Calculations with HSEsol in VASP 6.6.1 were carried out for 10 crystals that contain oxygen. The table gives the resulting minimum direct gaps. The atomic positions and cell parameters were fixed at the result of a preceding relaxation with PBEsol. The mean atomic mass is obtained from the composition and does not depend on the calculations.

\begin{tabular}{lrr}
\hline
crystal & mean atomic mass (u) & minimum direct gap (eV) \\
\hline
Mg2CrMoO8 (Amm2) & 27.05 & 3.848 \\
SrCaTi2O6 (Cmcm) & 31.94 & 3.470 \\
GeO2 (P3\_221) & 34.88 & 5.294 \\
LaAlO3 (R3) & 42.78 & 5.686 \\
LuBO3 (R-3c) & 46.76 & 7.215 \\
BaSrZr2O6 (Pmm2) & 50.34 & 5.084 \\
LaTiAgO4 (I4mm) & 51.23 & 3.717 \\
LaCuSO (P4/nmm) & 62.63 & 2.802 \\
HfTi2Pb3O9 (Pmm2) & 69.32 & 3.562 \\
HfO2 (P4\_2/nmc) & 70.16 & 6.309 \\
\hline
\end{tabular}

The minimum direct gap ranges from 2.802 eV for LaCuSO to 7.215 eV for LuBO3. For the crystals listed, the minimum direct gap gives no reliable indication of the mean atomic mass. The mean minimum direct gap is 3.583 eV for the 3 crystals that contain titanium and 5.177 eV for all other crystals in the table.